Volume per atom and density for a set of crystals that contain silicon

Using GPAW 26.7.0 with r2SCAN, volume per atom and density were computed for 13 crystals that contain silicon, and these values make up the table below. Unlike the other columns, the mean atomic mass comes from the chemical formula, not from the calculations. Keep in mind that some of these crystals exist only on paper, and calculations like these do not tell us whether all of them can be made.

| crystal | structure | volume per atom (Å³) | mean atomic mass (u) | density (g/cm³) |
|---|---|---|---|---|
| TiPtSi | half-Heusler | 16.87 | 90.3 | 8.892 |
| TaSi2 | I4/mmm | 14.58 | 79.0 | 9.002 |
| SrCd2Si2 | P-3m1 | 25.32 | 73.7 | 4.836 |
| WMoSi3Ge | Amm2 | 13.85 | 72.8 | 8.726 |
| Ru4Si3Ge | R3 | 13.41 | 70.1 | 8.687 |
| Ta2NbSi6 | C222 | 14.52 | 69.3 | 7.922 |
| SiGe7 | Pmm2 | 22.53 | 67.1 | 4.943 |
| SiGeSn2Se4S4 | C2 | 27.90 | 65.2 | 3.880 |
| RuSi | NiAs type | 14.20 | 64.6 | 7.551 |
| Si3Sn | P3m1 | 23.50 | 50.7 | 3.586 |
| Si5Sn | P-6m2 | 22.35 | 43.2 | 3.209 |
| ZrTiSi4 | Pmmn | 15.51 | 41.9 | 4.488 |
| YNbSi2O8 | I-4m2 | 11.07 | 30.5 | 4.574 |

If the rows are compared pairwise, the one with the higher mean atomic mass usually also has the higher density. Compare SrCd2Si2 with Ta2NbSi6. With 73.7 u against 69.3 u, SrCd2Si2 has the higher mean atomic mass, and still its density is lower: 4.836 g/cm³ against 7.922 g/cm³. Since density is mean atomic mass over volume per atom, the volume term decides here. The atoms of SrCd2Si2 occupy 25.32 Å³ each, those of Ta2NbSi6 only 14.52 Å³, so SrCd2Si2 is the less dense of the two despite its heavier atoms.